**Substitution energy and maximum gap near the Fermi level of point defects in crystals that contain magnesium**

Below are substitution energy and maximum gap near the Fermi level of 15 point defects in crystals that contain magnesium. The values come from PBE calculations run in Quantum ESPRESSO 7.5.

<table>
<tr><th>crystal</th><th>crystal structure</th><th>defect</th><th>substitution energy (eV)</th><th>max. gap near the Fermi level (eV)</th></tr>
<tr><td>Mg2SiGeN4</td><td>Pc</td><td>O-doped, cell of 32 atoms</td><td>-0.52</td><td>2.649</td></tr>
<tr><td>MgCdTe2</td><td>P-4m2</td><td>Se-doped, cell of 32 atoms</td><td>-0.46</td><td>1.334</td></tr>
<tr><td>MgZnO2</td><td>P3m1</td><td>Ga-doped, cell of 32 atoms</td><td>0.08</td><td>1.332</td></tr>
<tr><td>MgZnW2O8</td><td>P2</td><td>F-doped, cell of 24 atoms</td><td>0.39</td><td>3.160</td></tr>
<tr><td>MgZn3Hg2S6</td><td>Cm</td><td>Cd-doped, cell of 24 atoms</td><td>0.41</td><td>0.933</td></tr>
<tr><td>MgTa2O6</td><td>P4_2/mnm</td><td>Nb-doped, cell of 36 atoms</td><td>0.71</td><td>2.745</td></tr>
<tr><td>MgGa2O4</td><td>spinel</td><td>In-doped, cell of 28 atoms</td><td>1.10</td><td>2.724</td></tr>
<tr><td>MgZnCd2Te4</td><td>I-4</td><td>Au-doped, cell of 32 atoms</td><td>1.51</td><td>0.878</td></tr>
<tr><td>MgTe</td><td>wurtzite</td><td>Ga-doped, cell of 36 atoms</td><td>1.85</td><td>1.268</td></tr>
<tr><td>Mg2SiSnN4</td><td>I-4</td><td>Sb-doped, cell of 32 atoms</td><td>1.90</td><td>1.771</td></tr>
<tr><td>Mg2Zn3O5</td><td>R3m</td><td>S-doped, cell of 30 atoms</td><td>2.13</td><td>1.082</td></tr>
<tr><td>Mg2Cd2Te3Se</td><td>Amm2</td><td>P-doped, cell of 32 atoms</td><td>2.23</td><td>1.193</td></tr>
<tr><td>MgSiO3</td><td>R32</td><td>Sn-doped, cell of 40 atoms</td><td>3.37</td><td>3.903</td></tr>
<tr><td>MgO</td><td>rock salt</td><td>N-doped, cell of 54 atoms</td><td>5.97</td><td>3.724</td></tr>
<tr><td>Mg4SiGeO8</td><td>Ima2</td><td>Ag-doped, cell of 28 atoms</td><td>6.54</td><td>1.894</td></tr>
</table>

Of all entries, Ag-doped Mg4SiGeO8 shows the highest substitution energy (6.54 eV) and O-doped Mg2SiGeN4 the lowest (-0.52 eV). Sorting by substitution energy gives no recognisable pattern in maximum gap near the Fermi level. All defects are neutral. Their energies refer to atoms exchanged with the pure elements.